The net spin moment per atom, degree of spin polarisation near the Fermi level and density of states near the Fermi level of crystals that contain oxygen

Using LDA in VASP, I worked out the net spin moment per atom, degree of spin polarisation near the Fermi level and density of states near the Fermi level for 9 crystals that contain oxygen, and these calculated values make up the table below. The geometries come from an earlier relaxation with PBE.

```
crystal	structure	net moment per atom (μB)	degree of spin polarisation (%)	DOS within 0.2 eV of the Fermi level (states/eV per atom)
BaCoSeO	Cmcm	0.713	52.8	0.720
NbVO4	Cmmm	0.303	81.5	0.638
SrZrTi2O6	R32	0.114	17.5	0.601
TiHClO	Pmm2	0.239	6.6	0.575
FeNi2SbO6	R3	0.503	87.6	0.512
La2ScFeO6	P4/mmm	0.223	77.7	0.425
Ba2NbRuO6	Fm-3m	0.100	60.7	0.390
Ba2VSbO6	P4/mmm	0.121	68.4	0.296
TiVPb2O6	P4/mmm	0.069	43.9	0.282
```

Looking at the density of states near the Fermi level, the two ends of the range are BaCoSeO at 0.720 states/eV per atom and TiVPb2O6 at 0.282 states/eV per atom. Broadly speaking, the density of states near the Fermi level and the net spin moment per atom rise together, though there are some exceptions.

SrZrTi2O6 and FeNi2SbO6 are a case where the tendency fails, since SrZrTi2O6 has the higher density of states near the Fermi level (0.601 states/eV per atom compared with 0.512 states/eV per atom) but a net spin moment per atom that is smaller (0.114 μB compared with 0.503 μB). Taking the 3 crystals that contain vanadium on their own gives a mean density of states near the Fermi level of 0.405 states/eV per atom, while the rest of the table averages 0.537 states/eV per atom.